# How crystals that contain cobalt compare in entropy at 298 K and Young's modulus

Using r2SCAN as implemented in VASP, we computed the entropy at 298 K and Young's modulus of 10 crystals that contain cobalt, and the table shows them side by side.

| crystal | structure | entropy at 298 K (J/(K·mol of atoms)) | Young's modulus (GPa) |
|---|---|---|---|
| CoPtSi | half-Heusler | 26.79 | 221 |
| Co3PtSi4 | R3 | 24.56 | 236 |
| Co3PdSi4 | R3 | 23.46 | 248 |
| CoPdO2 | R-3m | 15.93 | 250 |
| AlGaCo2 | Heusler | 24.24 | 276 |
| Co3IrSi4 | R3 | 22.47 | 285 |
| CoSi | C2/m | 20.71 | 297 |
| CoPtO2 | R-3m | 16.62 | 303 |
| Co3NiSi4 | R3 | 20.94 | 308 |
| CoSi | P2_13 | 19.77 | 339 |

Where the Young's modulus is higher, the entropy at 298 K is usually lower. Co3NiSi4 and CoPdO2 do not fit the pattern. The Young's modulus of Co3NiSi4, 308 GPa, is higher than that of CoPdO2, 250 GPa, but its entropy at 298 K is higher: 20.94 J/(K·mol of atoms) versus 15.93 J/(K·mol of atoms). Replacing one element, step by step, by the one below it in the same group raises the entropy at 298 K throughout: Co3NiSi4 20.94 J/(K·mol of atoms), Co3PdSi4 23.46 J/(K·mol of atoms), Co3PtSi4 24.56 J/(K·mol of atoms). With Young's moduli of 248 GPa and 250 GPa, Co3PdSi4 and CoPdO2 are almost level in Young's modulus, but not in entropy at 298 K, where they reach 23.46 J/(K·mol of atoms) and 15.93 J/(K·mol of atoms). CoPdO2 has the lowest entropy at 298 K in the set, 15.93 J/(K·mol of atoms), while that of CoPtSi is the highest, at 26.79 J/(K·mol of atoms).